## Calculated formation energy, minimum direct gap and density of crystals of space group Pnma

The table below gives calculated formation energy, minimum direct gap and density for 10 crystals of space group Pnma, obtained with LDA as implemented in CP2K.

```
crystal,formation energy (eV/atom),minimum direct gap (eV),density (g/cm³)
AlPO4,-2.87,5.764,3.51
GaPO4,-2.34,3.951,4.42
MgGeO3,-2.32,3.302,5.34
InPO4,-2.25,3.057,4.79
CdSnO3,-1.58,0.919,7.83
InSnBr3,-0.98,1.916,5.22
BiSbSe3,-0.25,0.843,7.08
Sb2Se3,-0.21,0.732,6.10
SbAsSe3,-0.15,0.313,5.85
Sb2Te3,-0.06,0.416,6.50
```

Across the set, formation energy ranges from -2.87 eV/atom for AlPO4 to -0.06 eV/atom for Sb2Te3. As a rule, though not without exception, a higher formation energy is accompanied by a smaller minimum direct gap in this set. One counter-example is InSnBr3, whose formation energy of -0.98 eV/atom is higher than the -1.58 eV/atom of CdSnO3. Even so, its minimum direct gap is larger, at 1.916 eV compared with 0.919 eV.